Computed band gap, formation energy and volume per atom for crystals of three elements

This brief records the band gap, formation energy and volume per atom calculated for 9 crystals of three elements. All values came from rev-vdW-DF2 calculations run in CP2K.

<table>
<tr><th>crystal</th><th>structure</th><th>band gap (eV)</th><th>formation energy (eV/atom)</th><th>volume per atom (Å³)</th></tr>
<tr><td>LuAl8Cu4</td><td>I4/mmm</td><td>0.00</td><td>-0.28</td><td>15.20</td></tr>
<tr><td>LaRhSi3</td><td>I4mm</td><td>0.00</td><td>-0.78</td><td>18.29</td></tr>
<tr><td>NbW3S8</td><td>Pm</td><td>0.00</td><td>-0.91</td><td>18.60</td></tr>
<tr><td>Ta4Si3Ge</td><td>Pmmm</td><td>0.00</td><td>-0.16</td><td>16.04</td></tr>
<tr><td>SiPbC2</td><td>P-6m2</td><td>0.34</td><td>1.59</td><td>18.76</td></tr>
<tr><td>GeBi2Te4</td><td>R3m</td><td>0.35</td><td>-0.20</td><td>33.83</td></tr>
<tr><td>Sn2SeS</td><td>Amm2</td><td>0.51</td><td>-0.52</td><td>26.81</td></tr>
<tr><td>W2Te3S</td><td>Cm</td><td>0.78</td><td>-0.20</td><td>24.96</td></tr>
<tr><td>HfTiCl8</td><td>P-1</td><td>2.35</td><td>-1.93</td><td>25.69</td></tr>
</table>

The volume per atom mostly rose with the band gap across the table. W2Te3S and GeBi2Te4 went against this tendency. W2Te3S had the larger band gap (0.78 eV against 0.35 eV), yet its volume per atom (24.96 Å³) was smaller than that of GeBi2Te4 (33.83 Å³).